## Crystals of three elements and their calculated bulk modulus and shear modulus

The following table holds calculated values. It gives the bulk modulus and shear modulus for 13 crystals of three elements. The calculations used MACE-MPA-0 in MACE 0.3.16. The column for mean atomic mass needs no calculation. It is taken from the chemical formula.

```
crystal       structure  mean atomic mass (u)  bulk modulus (GPa)  shear modulus (GPa)
SrPdPt4           P-6m2                 162.4               148.3                   59
ZnCd2Te3           P3m1                 112.2                37.0                   14
Sr4Te3S           Pm-3m                  95.7                37.1                   23
Hf3TiN2            Amm2                 101.9               209.9                   56
Ru2SiPb            P2_1                 109.4               144.7                   54
GaInO3              R-3                  46.5               171.2                   72
Sc5Al3N8          P-6m2                  26.1               169.8                   74
ScInO3           Pna2_1                  41.6               162.9                   74
Fe3Co2Ni7          Pmmm                  58.0               201.6                  100
Hf5As5O2           C2/m                 108.3               122.6                   50
CoNiB2             C2/m                  34.8               254.3                  114
LaNdS2           P4/mmm                  86.8                81.3                   39
IrMoSi     half-Heusler                 105.4               269.4                   79
```

The table shows a tendency. The shear modulus mostly grows with the bulk modulus. Hf3TiN2 and ScInO3 go against this tendency. The bulk modulus of Hf3TiN2 is higher, at 209.9 GPa against 162.9 GPa. Yet its shear modulus is lower, at 56 GPa against 74 GPa.